**Elastic constant C12, Poisson's ratio and volume per atom for a set of crystals that contain copper**

Using MACE-MPA-0 in MACE 0.3.16, we obtain the elastic constant C12, Poisson's ratio and volume per atom of 21 crystals that contain copper. The table below lists the results.

\begin{tabular}{lrrrr}
\hline
crystal & structure & C12 (GPa) & Poisson's ratio & volume per atom (Å³) \\
\hline
AlCu2AgTe4 & I-42m & 41.2 & 0.38 & 28.57 \\
La2Cu2Ag & P4/mbm & 42.5 & 0.34 & 23.75 \\
Cu2BiCl & R3m & 41.2 & 0.39 & 22.22 \\
InCuPt & half-Heusler & 100.8 & 0.46 & 18.22 \\
MnCuHg2 & P4/mmm & 71.0 & 0.39 & 17.66 \\
Al3CuAg & R3m & 70.3 & 0.35 & 15.73 \\
TiCuAgRu & P4mm & 127.2 & 0.36 & 15.14 \\
Ni6Cu2AuSn3 & P-3m1 & 124.3 & 0.42 & 13.86 \\
ZnIn4CuO8 & F-43m & 97.4 & 0.32 & 13.21 \\
Cu5Ag & P4/mmm & 67.8 & 0.35 & 13.08 \\
SmYCuO4 & I4mm & 140.6 & 0.33 & 13.06 \\
AlNiCu2 & R3m & 93.0 & 0.33 & 12.32 \\
CdCu7O8 & P3m1 & 123.2 & 0.44 & 12.14 \\
FeCu & P4/mmm & 59.8 & 0.34 & 11.97 \\
ScAlCu2O4 & P-3m1 & 75.0 & 0.34 & 11.75 \\
NiCu3 & Cu3Au type & 123.2 & 0.33 & 11.72 \\
MgCu5O6 & P3m1 & 134.5 & 0.43 & 11.70 \\
CoNi3Cu4 & R3m & 123.0 & 0.31 & 11.38 \\
CoNi2Cu & P3m1 & 151.5 & 0.31 & 11.13 \\
HfTiAlCuO6 & R3 & 164.1 & 0.33 & 10.58 \\
CuSiO3 & R3c & 199.4 & 0.31 & 8.77 \\
\hline
\end{tabular}

With 12.14 Å³ and 11.97 Å³, the volume per atom of CdCu7O8 and FeCu is almost equal, while the elastic constant C12 is 123.2 GPa for CdCu7O8 and 59.8 GPa for FeCu. The volume per atom and the elastic constant C12 largely run against each other: a larger volume per atom usually comes with a lower elastic constant C12. TiCuAgRu and ScAlCu2O4 go against this tendency: TiCuAgRu has the larger volume per atom (15.14 Å³ against 11.75 Å³), yet its elastic constant C12 is higher (127.2 GPa against 75.0 GPa). Averaged over the 7 crystals that contain oxygen, the elastic constant C12 is 133.5 GPa, compared with 88.3 GPa for the rest.

Some of these crystals exist only on paper, and calculations of this kind do not show which of them can be made.